Calculated maximum zone-centre phonon frequency without LO shift, effective hole mass and minimum optical phonon frequency for crystals that contain silicon

This page collects 10 crystals that contain silicon together with their maximum zone-centre phonon frequency without LO shift, effective hole mass and minimum optical phonon frequency, which we calculated with PBE using Quantum ESPRESSO 7.5.

| crystal | max. phonon at Γ, no LO shift (cm⁻¹) | hole mass (mₑ) | min. optical phonon at Γ (cm⁻¹) |
|---|---|---|---|
| MgSiO3 (R3c) | 809.0 | 1.85 | 267.2 |
| HfNiSi (half-Heusler) | 295.5 | 0.67 | 234.2 |
| SiC (P3m1) | 912.8 | 0.57 | 164.5 |
| SiSn3O8 (Cmmm) | 755.0 | 1.62 | 123.1 |
| Si9Pb (I-4) | 487.0 | 0.20 | 97.3 |
| SiSnC2 (P3m1) | 826.9 | 0.45 | 83.0 |
| Si2As2O (Cmc2_1) | 829.3 | 0.74 | 72.5 |
| Zr3Si5C8 (P3m1) | 861.0 | 0.36 | -25.9 |
| TiSi2O6 (C222) | 1126.7 | 2.15 | -45.6 |
| Zr2TiSiO8 (Cmm2) | 793.0 | 2.49 | -77.5 |

Of all the crystals in the table, Zr2TiSiO8 has the largest effective hole mass at 2.49 mₑ, while Si9Pb has the smallest at 0.20 mₑ. We could not find any clear connection between the effective hole mass and the minimum optical phonon frequency in these crystals.

Any row of the table that contains a negative frequency marks an imaginary mode, and a structure with such a mode is not stable in the arrangement shown.